The 11 crystals that contain zinc in the table come with their volume per atom and density. These are PBE results from VASP. The mean atomic mass is not a calculated result. It follows from the formula.

```
crystal             mean atomic mass (u)  volume per atom (Å³)  density (g/cm³)
ZnO5 (P-6m2)                       24.23                   9.6              4.2
ZnBe4Se (P-6m2)                    30.07                  13.9              3.6
Mg3Zn2O3 (P4/nmm)                  31.46                  11.4              4.6
ZnC (Immm)                         38.70                  10.6              6.0
MgZnS (Pmmn)                       40.58                  21.1              3.2
Zn4BeO (P6/mmm)                    47.76                  14.1              5.6
ZnSnN2 (I-42d)                     53.03                  13.9              6.3
Zn2SnN2 (I4/mcm)                   55.50                  15.5              5.9
ZnAuF3 (P4/mmm)                    63.87                  18.3              5.8
Zn3CdTe4 (P3m1)                   102.37                  31.2              5.4
ZnOs3 (Cu3Au type)                159.02                  14.4             18.3
```

Zn3CdTe4 has the largest volume per atom here (31.2 Å³). ZnO5 has the smallest (9.6 Å³). On the whole, the mean atomic mass is higher in crystals whose volume per atom is larger. Compare MgZnS (volume per atom 21.1 Å³, mean atomic mass 40.58 u) with ZnOs3 (volume per atom 14.4 Å³, mean atomic mass 159.02 u). Here the crystal with the larger volume per atom has the lower mean atomic mass. The mean volume per atom is 11.7 Å³ for the 3 crystals that contain oxygen. It is 17.4 Å³ for all other entries.